Here we have 8 films that contain arsenic, and for each of them the ionisation energy and electron affinity as calculated with LDA. The calculations were run in SIESTA 5.4.2. For the structures themselves we relied on a previous relaxation with PBE.

```
crystal          crystal structure    film  ionisation energy (eV)  electron affinity (eV)
ScAsO4(110)               I4_1/amd   4.8 Å                   8.021                    5.04
MgSnAs2(110)                 I-42d   8.7 Å                   5.306                    4.48
AlIn2SbAs2(100)               Imm2   4.4 Å                   5.248                    3.93
GaAlAs2(100)                 P-4m2  18.3 Å                   5.177                    4.25
CdAs(001)                     Pbca   8.2 Å                   4.738                    4.04
SrFe2As2(101)               I4/mmm   3.8 Å                   4.545                    4.50
Na2LiGaAs2(110)               Cmce   4.6 Å                   3.830                    3.05
Ca4AsPI2(010)                 C2/m   8.7 Å                   3.700                    2.23
```

If we compare the electron affinity with the ionisation energy, we find that the two rise together for the most part. SrFe2As2(101) does not fit this tendency: its electron affinity is larger than that of AlIn2SbAs2(100) (4.50 eV against 3.93 eV), yet its ionisation energy is lower (4.545 eV against 5.248 eV). Of all the crystals listed, ScAsO4(110) has the highest ionisation energy (8.021 eV) and Ca4AsPI2(010) the lowest (3.700 eV).